**The density, volume per atom, lattice parameter c and formation energy of crystals of space group P4/nmm that contain bismuth**

Here are the density, volume per atom, lattice parameter c and formation energy I calculated for 8 crystals of space group P4/nmm that contain bismuth, using PET-MAD-S 1.6 as implemented in UPET.

| crystal | density (g/cm³) | volume per atom (Å³) | c (Å) | formation energy (eV/atom) |
|---|---|---|---|---|
| BaCdBiF | 7.35 | 26.98 | 9.9956 | -1.9625 |
| CaCdBiF | 6.94 | 22.75 | 9.5137 | -1.7623 |
| CaMgBiF | 5.43 | 22.34 | 9.2628 | -1.9450 |
| NaZnBi | 6.42 | 25.65 | 7.4410 | -0.2942 |
| CaZnBiF | 6.59 | 20.99 | 9.5071 | -1.7741 |
| RbZnBi | 6.01 | 33.12 | 8.4750 | -0.3607 |
| CsZnBi | 6.29 | 35.85 | 8.9481 | -0.3643 |
| KZnBi | 5.66 | 30.65 | 8.1045 | -0.3785 |

The formation energy and the lattice parameter c broadly run against each other here, so that a higher formation energy usually comes with a smaller lattice parameter c. An example that does not follow the pattern is CaCdBiF, whose formation energy of -1.7623 eV/atom exceeds the -1.9450 eV/atom of CaMgBiF, while the lattice parameter c of CaCdBiF (9.5137 Å) is larger than that of CaMgBiF (9.2628 Å). The largest lattice parameter c belongs to BaCdBiF and the smallest lattice parameter c belongs to NaZnBi, with values of 9.9956 Å and 7.4410 Å. Averaged over the 4 crystals that contain fluorine, the lattice parameter c is 9.5698 Å, compared with 8.2422 Å for the rest. Take NaZnBi 7.4410 Å, KZnBi 8.1045 Å, RbZnBi 8.4750 Å, CsZnBi 8.9481 Å, where one element moves down its group and the rest stay the same. The lattice parameter c goes up at every step.